### Computed net spin moment per atom, degree of spin polarisation near the Fermi level and density of states near the Fermi level for crystals that contain iron

All net spin moment per atom, degree of spin polarisation near the Fermi level and density of states near the Fermi level values for the 11 crystals that contain iron below were calculated in Quantum ESPRESSO at the LDA level. The crystal structures used here had been relaxed beforehand with PBEsol.

\begin{tabular}{lrrr}
\hline
crystal & net moment per atom (μB) & degree of spin polarisation (\%) & DOS within 0.2 eV of the Fermi level (states/eV per atom) \\
\hline
AlFeAs2S6 (R3m) & 0.2 & 48.8 & 0.49 \\
Li2FeCoO4 (P2/m) & 0.1 & 99.7 & 0.54 \\
FePd3 (Cu3Au type) & 1.1 & 47.9 & 0.95 \\
FeCo2Ni (I4/mmm) & 1.6 & 62.6 & 0.99 \\
Sc2MnFeSi2 (P-4m2) & 0.5 & 32.8 & 0.99 \\
Fe6NiPt (P4/mmm) & 2.1 & 55.8 & 1.03 \\
FeCoNi2 (I-4m2) & 1.3 & 66.8 & 1.03 \\
FeNiPdPt (P2/m) & 1.1 & 60.5 & 1.10 \\
Fe3Co4Ni (Amm2) & 1.7 & 41.4 & 1.11 \\
Fe4N (Pm-3m) & 1.5 & 30.9 & 1.14 \\
FeCoNi (I4mm) & 1.6 & 64.4 & 1.16 \\
\hline
\end{tabular}

The net spin moment per atom and the density of states near the Fermi level tend to rise together: where the net spin moment per atom is larger, the density of states near the Fermi level is mostly higher too. This is not without exceptions. FeCo2Ni, whose net spin moment per atom of 1.6 μB is larger than that of FeNiPdPt (1.1 μB), has a density of states near the Fermi level of 0.99 states/eV per atom, which is lower than the 1.10 states/eV per atom of FeNiPdPt. For the 6 crystals that contain nickel, the mean density of states near the Fermi level comes to 1.07 states/eV per atom, and for the others to 0.82 states/eV per atom. Among the entries, FeCoNi has the highest density of states near the Fermi level at 1.16 states/eV per atom, while AlFeAs2S6 has the lowest, at 0.49 states/eV per atom.